Table of defect formation energy and maximum gap near the Fermi level for point defects in crystals that contain germanium

We list 14 point defects in crystals that contain germanium in the table below. Each row shows the defect formation energy and maximum gap near the Fermi level of one crystal. These values were computed with r2SCAN in VASP 6.6.1.

| crystal | crystal structure | defect | defect formation energy (eV) | max. gap near the Fermi level (eV) |
|---|---|---|---|---|
| SiGeSnN4 | Pm | Si-on-Ge antisite (site 2 of 2), cell of 28 atoms | -2.5 | 2.23 |
| Si13Ge3 | R3m | Si-on-Ge antisite (site 3 of 3), cell of 32 atoms | 0.0 | 0.67 |
| SiGeO4 | I4_1md | Si-on-Ge antisite, cell of 48 atoms | -3.2 | 4.02 |
| Si4GeSn | C222_1 | Ge-on-Si antisite (next to 2 Ge and 2 Sn), cell of 24 atoms | -0.1 | 0.60 |
| Si7Ge4Sn | Cm | Sn-on-Si antisite (site 7 of 7), cell of 24 atoms | 0.4 | 0.44 |
| SiGe | wurtzite | Si-on-Ge antisite, cell of 36 atoms | 0.0 | 0.66 |
| Ge4Te3Se | Pm | Te vacancy (site 2 of 2), cell of 31 atoms | 2.1 | 0.30 |
| Hf2GeSnO8 | Immm | O vacancy (next to 2 Hf and 1 Sn), cell of 35 atoms | 5.1 | 2.18 |
| Sc2GeTe4 | I-4m2 | Sc vacancy (site 1 of 2), cell of 34 atoms | 4.1 | 0.73 |
| Ti4PdPt3Ge4 | P-43m | Pd-on-Ge antisite, cell of 24 atoms | 2.5 | 0.37 |
| SiGe5N8 | Pm | N vacancy (site 3 of 8), cell of 27 atoms | 3.0 | 0.67 |
| Si8Ge7C | C2 | Si-on-Ge antisite (site 2 of 4), cell of 32 atoms | 0.0 | 0.56 |
| K2GeAs2 | Ibam | Ge vacancy, cell of 29 atoms | 3.3 | 0.42 |
| SiGe2SnO8 | Imm2 | Ge vacancy (site 2 of 2), cell of 35 atoms | 11.6 | 1.77 |

The defect formation energy ranges from -3.2 eV for the Si-on-Ge antisite in SiGeO4 to 11.6 eV for the Ge vacancy in SiGe2SnO8. In this table, the maximum gap near the Fermi level and the defect formation energy show no clear relation.